**Table of formation energy and band gap for crystals that contain fluorine**

For 15 crystals that contain fluorine, vdW-DF-cx calculations in SIESTA yield the formation energy and band gap shown in the table.

```
crystal   structure  formation energy (eV/atom)  band gap (eV)
CaHfF6        Fm-3m                      -3.972          7.499
CaZrF6        Fm-3m                      -3.934          6.817
KAl2TlF8       Cmmm                      -3.402          5.095
TiSnF8         Cmmm                      -2.922          3.774
CsPbF3          R3c                      -2.719          3.369
MgCoF4         Cmmm                      -2.713          0.150
CsPbF3       I4/mcm                      -2.687          3.112
Ba2CuO2F       R-3m                      -2.545          2.302
K2NiF4       I4/mmm                      -2.501          0.490
K2PdF4       I4/mmm                      -2.241          0.000
CdCoF4         Cmmm                      -1.985          0.151
NbS2F          Amm2                      -1.408          0.000
NbSe2F         Amm2                      -1.120          0.000
Ag3SF2         Immm                      -0.792          0.000
Cu2AsF        P-4m2                      -0.358          0.000
```

The formation energy and the band gap mostly move in opposite directions across the table. One exception is Ba2CuO2F compared with MgCoF4. Its formation energy is higher (-2.545 eV/atom against -2.713 eV/atom), while its band gap is larger (2.302 eV against 0.150 eV). The formation energy hardly separates CsPbF3 (R3c) (-2.719 eV/atom) from MgCoF4 (-2.713 eV/atom), while the band gap does: 3.369 eV against 0.150 eV. The formation energy ranges from -3.972 eV/atom for CaHfF6 up to -0.358 eV/atom for Cu2AsF.